The table below lists the minimum direct gap, ionisation energy and electron affinity of 12 films with (11-20) faces, all calculated with BLYP in SIESTA. These values rest on structures that had already been relaxed with a different method, PBEsol.

```
crystal           crystal structure    film  minimum direct gap (eV)  ionisation energy (eV)  electron affinity (eV)
Li2NbBiO6(11-20)                R-3  10.4 Å                      0.9                   6.923                   6.044
RhF3(11-20)                    R-3c   4.9 Å                      0.3                   6.737                   6.457
ScInO3(11-20)                   R3c   5.4 Å                      2.1                   6.152                   4.101
MgCdSeS(11-20)                 P3m1   6.3 Å                      2.6                   5.888                   3.267
ZnTe(11-20)                wurtzite   6.4 Å                      2.5                   5.079                   2.686
GaAlAs2(11-20)                  R3m   8.0 Å                      1.6                   4.868                   3.626
GaInAs2(11-20)                 P3m1  10.3 Å                      1.0                   4.683                   3.706
Ga3SbAsP(11-20)                P3m1   8.1 Å                      1.3                   4.471                   3.492
Al4C3(11-20)                   R-3m   8.3 Å                      1.3                   4.319                   3.284
SnGeSiC(11-20)                  R3m   7.5 Å                      0.3                   4.121                   3.935
ScAlN2(11-20)                  R-3m   6.1 Å                      1.8                   3.421                   2.115
LuYO3(11-20)                   P3m1   5.4 Å                      2.7                   3.416                   0.914
```

As a rule, the minimum direct gap falls as the electron affinity rises in this table. ScInO3(11-20) and Ga3SbAsP(11-20) go against this tendency. ScInO3(11-20) has the larger electron affinity (4.101 eV against 3.492 eV), yet its minimum direct gap is larger than that of Ga3SbAsP(11-20): 2.1 eV compared with 1.3 eV. With an electron affinity of 3.267 eV against 3.284 eV, MgCdSeS(11-20) and Al4C3(11-20) are close in that respect. Their minimum direct gaps are not, at 2.6 eV and 1.3 eV.